Here are 7 films that contain manganese, with their density of states near the Fermi level, work function and net spin moment per atom as calculated with HSE06 using the unnamed plane-wave code. Before these calculations, the crystal structures had been relaxed with PBEsol.

| crystal | crystal structure | film | DOS within 0.2 eV of the Fermi level (states/eV per atom) | work function (eV) | net moment per atom (μB) |
|---|---|---|---|---|---|
| Mn2GaCo(110) | F-43m | 4.0 Å | 0.33 | 3.89 | 2.491 |
| MnNi3(311) | Cu3Au type | 6.3 Å | 0.23 | 4.12 | 1.597 |
| NbMnIr2(101) | – | 9 Å, Mn at the surface | 0.64 | 4.33 | 0.945 |
| MnInCu4(10-10) | P6_3mc | 8.4 Å | 0.33 | 4.32 | 0.717 |
| Mn2Al3B10(10-11) | – | 10 Å, Mn at the surface | 0.12 | 4.32 | 0.469 |
| Mn2ZnO6(10-10) | P-31m | 12.4 Å | 0.11 | 8.07 | 0.444 |
| Ba2TiMnSe6(10-10) | P-3m1 | 6.0 Å | 0.18 | 4.12 | 0.300 |

Mn2GaCo(110) tops the list for net spin moment per atom with 2.491 μB, while Ba2TiMnSe6(10-10) comes last with 0.300 μB. By and large, the higher the density of states near the Fermi level, the larger the net spin moment per atom. Not every pair fits. With a density of states near the Fermi level of 0.64 states/eV per atom, NbMnIr2(101) is ahead of Mn2GaCo(110) at 0.33 states/eV per atom, but its net spin moment per atom of 0.945 μB is smaller than the 2.491 μB of Mn2GaCo(110).